# Films that contain aluminium: density of states near the Fermi level and work function

These are calculated values, not measured ones: density of states near the Fermi level and work function for 18 films that contain aluminium, computed with PBE using GPAW 26.7.0.

```
crystal          crystal structure                     film  DOS within 0.2 eV of the Fermi level (states/eV per atom)  work function (eV)
Al3Pd2(0001)                 P-3m1                   15.7 Å                                                      0.243                 4.3
Al3Ni2(0001)                 P-3m1                   19.6 Å                                                      0.263                 4.2
AlWCN(11-20)                  P3m1                    7.8 Å                                                      0.333                 4.2
Al3NiAg2(110)               P4/mmm                    8.4 Å                                                      0.354                 4.6
LiAl3(100)                       –  10 Å, Al at the surface                                                      0.397                 4.0
AlAg(100)                     P2/m                    8.6 Å                                                      0.406                 4.1
Li9Al4(110)                    P-1                    8.7 Å                                                      0.436                 3.5
Al5Bi2Sb3(100)                   –  14 Å, Bi at the surface                                                      0.444                 4.0
Al2In(10-10)             CdI2 type                   15.9 Å                                                      0.447                 3.9
Al6Co(001)                    C2/m                   19.0 Å                                                      0.482                 4.0
Ti3Al10Ag2(100)                  –  11 Å, Ag at the surface                                                      0.585                 4.4
AlFe2W(110)                Heusler                    8.3 Å                                                      0.743                 4.9
V2AlC(10-10)              P6_3/mmc                   12.6 Å                                                      0.762                 3.9
TiNbAl4(010)                  Amm2                    5.9 Å                                                      0.767                 4.2
Ti4AlSi3(001)                    –  10 Å, Al at the surface                                                      0.776                 4.2
AlCo(11-20)                   R-3m                    5.4 Å                                                      0.998                 4.1
Al2GaCo3(100)                    –   8 Å, Ga at the surface                                                      1.047                 4.4
Zr3Hf2Al(11-20)                  –  10 Å, Al at the surface                                                      1.227                 3.6
```

Sorting by work function does not put the density of states near the Fermi level in any recognizable order.